## Computed density, density of states near the Fermi level and mean nearest-neighbour distance for crystals of space group I4/m

Listed here are 11 crystals of space group I4/m with their density, density of states near the Fermi level and mean nearest-neighbour distance, calculated with LDA in SIESTA.

| crystal | density (g/cm³) | DOS within 0.2 eV of the Fermi level (states/eV per atom) | mean nearest-neighbour distance (Å) |
|---|---|---|---|
| Li4RhH4 | 2.957 | 0.1 | 1.80 |
| Sr2RuSnO6 | 6.559 | 0.5 | 2.09 |
| Sr2ZrNbO6 | 5.794 | 0.2 | 2.13 |
| Hf5CN4 | 14.093 | 0.3 | 2.23 |
| Zr4HfN5 | 8.823 | 0.3 | 2.24 |
| Zr5CN4 | 7.353 | 0.3 | 2.27 |
| Cu4Mo | 9.896 | 0.8 | 2.45 |
| Ni4Mo | 10.133 | 1.0 | 2.47 |
| Ba2CdTeS6 | 4.630 | 0.2 | 2.66 |
| Pt4Mo | 19.804 | 0.9 | 2.72 |
| Ti5Te4 | 6.754 | 0.7 | 2.76 |

The density of states near the Fermi level tends to be higher in crystals whose density is higher. For Hf5CN4 and Ti5Te4 the order is not as expected. Hf5CN4 has a higher density (14.093 g/cm³ against 6.754 g/cm³) and a lower density of states near the Fermi level (0.3 states/eV per atom against 0.7 states/eV per atom). For the 3 crystals that contain molybdenum, the mean density is 13.278 g/cm³, against 7.120 g/cm³ for the rest.

These calculations do not show whether all of these crystals can be made. Some exist only on paper.